**On the maximum zone-centre phonon frequency without LO shift, volume per atom and effective hole mass of crystals that contain thallium**

The following table gives the calculated maximum zone-centre phonon frequency without LO shift, volume per atom and effective hole mass of 18 crystals that contain thallium. The calculations were carried out with PBE in VASP.

| crystal | structure | max. phonon at Γ, no LO shift (cm⁻¹) | volume per atom (Å³) | hole mass (mₑ) |
|---|---|---|---|---|
| TlCl | zinc blende | 96.9 | 46.7 | 1.73 |
| VTl3Se4 | I-43m | 361.3 | 30.9 | 1.08 |
| SrLaTlWO6 | F-43m | 831.0 | 16.1 | 0.99 |
| YTl2AuCl6 | Fm-3m | 291.2 | 30.6 | 0.85 |
| Y3ZnTlP4 | P-43m | 296.4 | 30.3 | 0.82 |
| TlAu3O2 | P-3m1 | 545.1 | 22.6 | 0.73 |
| GaInTl2Se4 | I-42m | 239.0 | 28.8 | 0.62 |
| CsTlIBr | P4/mmm | 86.9 | 49.8 | 0.62 |
| CsTlBrCl | P4mm | 109.7 | 43.2 | 0.61 |
| TiTl2CdTe4 | I-42m | 265.1 | 33.6 | 0.60 |
| LuTlO2 | R-3m | 460.6 | 16.7 | 0.55 |
| TiTl2As2S6 | P-3 | 353.2 | 25.5 | 0.51 |
| Tl2CdSnTe4 | I-42m | 178.1 | 34.5 | 0.44 |
| Tl2BrCl | P4/mmm | 126.0 | 31.4 | 0.44 |
| MgTlH3 | cubic perovskite | 1101.0 | 13.2 | 0.41 |
| Tl3BrF2 | P-6m2 | 208.4 | 27.1 | 0.41 |
| ScTlS2 | P6_3/mmc | 348.1 | 23.5 | 0.34 |
| TlPbI3 | cubic perovskite | 71.2 | 51.1 | 0.14 |

The maximum zone-centre phonon frequency without LO shift ranges from 71.2 cm⁻¹ for TlPbI3 to 1101.0 cm⁻¹ for MgTlH3. In general, a higher maximum zone-centre phonon frequency without LO shift is accompanied by a smaller volume per atom, although the relation is not strict. The tendency does not hold for VTl3Se4 and Tl3BrF2. Here VTl3Se4 has the higher maximum zone-centre phonon frequency without LO shift (361.3 cm⁻¹, against 208.4 cm⁻¹ for Tl3BrF2), but its volume per atom, 30.9 Å³, is larger than the 27.1 Å³ found for Tl3BrF2. The mean maximum zone-centre phonon frequency without LO shift is 612.2 cm⁻¹ among the 3 crystals that contain oxygen and 275.5 cm⁻¹ among the remaining ones. With PBE, the calculated volumes usually exceed the measured values slightly, which makes the densities slightly too low.